Calculations with revPBE+D3(BJ) in SIESTA yield the band gap, volume per atom and density of the 9 crystals of three elements in the table. Only the mean atomic mass is taken directly from the formula.

```
crystal	band gap (eV)	volume per atom (Å³)	density (g/cm³)	mean atomic mass (u)
ZnAl2S4 (R3m)	0.30	18.822	3.1	35.4
In2SeS (P-3m1)	0.59	27.665	5.1	85.2
AlIn2N3 (Cmc2_1)	1.10	13.771	6.0	49.8
RbCuO (I4/mmm)	1.27	21.398	4.3	55.0
AlIn3O6 (R3)	1.57	11.877	6.5	46.7
Na3Ag2F5 (R-3m)	1.79	13.700	4.6	38.0
CsCdCl3 (cubic perovskite)	1.89	29.976	3.9	70.3
KCdCl3 (cubic perovskite)	1.99	28.599	3.0	51.6
Na2CO3 (C2/m)	4.40	11.448	2.6	17.7
```

At the extremes of volume per atom stand CsCdCl3 with 29.976 Å³ and Na2CO3 with 11.448 Å³. The mean atomic mass and the volume per atom tend to increase together across the table. A counterexample is AlIn3O6, whose mean atomic mass of 46.7 u is higher than the 35.4 u of ZnAl2S4, while its volume per atom, 11.877 Å³, is smaller than the 18.822 Å³ found for ZnAl2S4. The 3 crystals that contain aluminium have a mean volume per atom of 14.823 Å³, the others one of 22.131 Å³.